### Band gap, longitudinal speed of sound and transverse speed of sound computed for crystals of space group Pm-3m that contain tellurium

We used Quantum ESPRESSO with PBEsol to calculate the band gap, longitudinal speed of sound and transverse speed of sound of 16 crystals of space group Pm-3m that contain tellurium, and the table summarizes what came out.

```
crystal,band gap (eV),longitudinal speed of sound (km/s),transverse speed of sound (km/s)
Pb4TeS3,0.000,3.492,2.0
BaPb3Te4,0.863,3.045,1.7
La3PbTe4,0.000,3.476,1.8
Pb4Te3Se,0.000,3.175,1.8
K3TeF,2.472,3.724,2.2
Sr4Te3S,1.651,3.878,2.3
Ba3PbTe4,1.098,3.131,1.7
La4PTe3,0.000,4.112,2.2
Sr4TeS3,2.001,4.610,2.7
Sr3PbTe4,1.287,3.380,1.9
Ba4TeS3,1.741,3.978,2.2
Ca4TeS3,1.850,5.612,3.3
Sn3PbTe4,0.000,3.524,2.1
La4P3Te,0.000,4.832,2.7
Pb4Te3S,0.000,3.228,1.8
SrPb3Te4,0.762,3.145,1.8
```

The transverse speed of sound and the longitudinal speed of sound broadly rise together: a higher transverse speed of sound usually comes with a higher longitudinal speed of sound. A counterexample is Sr4Te3S, whose transverse speed of sound (2.3 km/s) is higher than that of La4PTe3 (2.2 km/s) but whose longitudinal speed of sound (3.878 km/s) is lower than the value for La4PTe3 (4.112 km/s). For the 9 crystals that contain lead, the mean longitudinal speed of sound comes to 3.288 km/s, and for the rest it comes to 4.392 km/s. The longitudinal speed of sound is highest for Ca4TeS3 (5.612 km/s) and lowest for BaPb3Te4 (3.045 km/s).